## Computed mean nearest-neighbour distance and density of crystals that contain carbon

Each row of the table is one of 15 crystals that contain carbon, and the columns give the mean nearest-neighbour distance and density. All values come from calculations with PET-OMAD-S, run in UPET.

```
crystal    structure  mean nearest-neighbour distance (Å)  density (g/cm³)
Si9GeSnC          Cm                                 2.23             3.27
Y3CF5          P-62m                                 2.25             4.86
Ti3C2            R3m                                 2.08             4.71
NbPbC2         P-3m1                                 2.15             8.06
Na2PtC2        P-3m1                                 1.96             4.85
HfGeSnC         P3m1                                 2.26             8.27
La3TlC         Pm-3m                                 2.81             7.52
Ta2GaC      P6_3/mmc                                 2.32            13.15
ZnPCN           Fdd2                                 1.53             2.87
Ta3WC4          R-3m                                 2.20            14.93
Si5C3           C2/c                                 1.82             2.90
HfNbAlC        P-3m1                                 2.37             8.43
Zr2CN           C2/m                                 2.29             7.07
HfSi2Ge2C         Cm                                 2.10             6.16
CO2           P6_222                                 1.39             3.02
```

The mean nearest-neighbour distance ranges from 1.39 Å for CO2 to 2.81 Å for La3TlC. As a general tendency, the density is higher where the mean nearest-neighbour distance is larger. La3TlC and Ta3WC4 go against this tendency. The mean nearest-neighbour distance of La3TlC (2.81 Å) is larger than that of Ta3WC4 (2.20 Å), yet its density (7.52 g/cm³) is lower than the density of Ta3WC4 (14.93 g/cm³). Si9GeSnC and Ta3WC4 have nearly the same mean nearest-neighbour distance (2.23 Å and 2.20 Å), but clearly different values of the density: 3.27 g/cm³ and 14.93 g/cm³.